# Calculated electron affinity, ionisation energy and minimum direct gap of films with (0001) faces

For 15 films with (0001) faces, the electron affinity, ionisation energy and minimum direct gap were calculated with PBE using GPAW 26.7.0, and the results are collected in the table below. These calculations start from structures that had already been relaxed with PBEsol.

| crystal | crystal structure | film | electron affinity (eV) | ionisation energy (eV) | minimum direct gap (eV) |
|---|---|---|---|---|---|
| In2O3(0001) | R-3c | 7.3 Å | 5.2 | 6.860 | 1.689 |
| C(0001) | P6_3/mmc | 18.7 Å, H-capped | 0.8 | 3.087 | 2.247 |
| Al2O3(0001) | R-3c | 6.5 Å | 1.9 | 6.962 | 5.106 |
| AlGaO3(0001) | R-3 | 4.4 Å | 3.0 | 5.854 | 2.840 |
| Bi(0001) | R-3m | 3.9 Å | 3.8 | 4.228 | 0.420 |
| Ba9Al2GaN9(0001) | – | 8 Å, Al at the surface | 2.2 | 2.876 | 0.778 |
| LiNbO3(0001) | R-3 | 18.9 Å | 2.7 | 6.709 | 3.999 |
| CaMg2Sb2(0001) | – | 8 Å, Mg at the surface | 2.5 | 3.989 | 1.677 |
| Si(0001) | P6_3/mmc | 6.3 Å, H-capped | 3.4 | 4.669 | 1.824 |
| SnO2(0001) | P3_221 | 8.3 Å | 5.5 | 7.338 | 1.874 |
| Lu2O3(0001) | P-3m1 | 17.2 Å | 2.7 | 6.403 | 3.742 |
| In2S3(0001) | R-3c | 8.8 Å | 5.0 | 6.785 | 1.897 |
| Li2MgPb(0001) | P6_3/mmc | 4.3 Å | 2.3 | 2.625 | 0.282 |
| Ba9GaIn2N9(0001) | – | 8 Å, In at the surface | 2.4 | 3.026 | 0.811 |
| Na3Bi(0001) | P6_3/mmc | 9.6 Å | 2.7 | 2.832 | 0.153 |

Al2O3(0001) tops the table for minimum direct gap with 5.106 eV, while Na3Bi(0001) comes last with 0.153 eV. There is a broad tendency for a higher ionisation energy to go with a larger minimum direct gap.

For In2O3(0001) and C(0001) the pattern is reversed: In2O3(0001) has the higher ionisation energy (6.860 eV vs 3.087 eV) but the smaller minimum direct gap (1.689 eV vs 2.247 eV). Another such case is SnO2(0001). Its ionisation energy is higher than that of LiNbO3(0001) (7.338 eV and 6.709 eV respectively), yet its minimum direct gap is smaller (1.874 eV as opposed to 3.999 eV). A near-identical ionisation energy, 6.860 eV for In2O3(0001) and 6.962 eV for Al2O3(0001), does not bring a similar minimum direct gap. The values are 1.689 eV and 5.106 eV. The mean minimum direct gap is 3.208 eV among the 6 crystals that contain oxygen and 1.121 eV among the rest.